# Values of effective hole mass and electronic permittivity for crystals of three elements

We calculated effective hole mass and electronic permittivity for 7 crystals of three elements. The method was PBE and the program was VASP 6.6.1. The results are collected in the table below. The crystal structures were relaxed beforehand with PBEsol, a different method from the one used for these values. The mean atomic mass follows from the formula alone. No calculation of the crystal is needed for it.

| crystal | structure | hole mass (mₑ) | mean atomic mass (u) | electronic relative permittivity |
|---|---|---|---|---|
| SnSiO4 | P2 | 5.896 | 35.13 | 2.983 |
| Si2CN4 | P2_1/m | 1.034 | 17.74 | 4.753 |
| MgGeN2 | R-3m | 0.701 | 31.24 | 6.123 |
| B3P2N | Cmc2_1 | 0.573 | 18.06 | 8.518 |
| GeSiC2 | P3m1 | 0.561 | 31.18 | 7.412 |
| ScInN2 | R-3m | 0.412 | 46.95 | 8.950 |
| Sc2InN3 | P-3m1 | 0.404 | 41.13 | 9.386 |

Most crystals with a higher electronic permittivity have a smaller effective hole mass. This is a tendency, not a strict rule. Not every pair fits. Compare B3P2N (electronic permittivity 8.518, effective hole mass 0.573 mₑ) with GeSiC2 (electronic permittivity 7.412, effective hole mass 0.561 mₑ). The electronic permittivity is higher for B3P2N, and yet the effective hole mass is larger.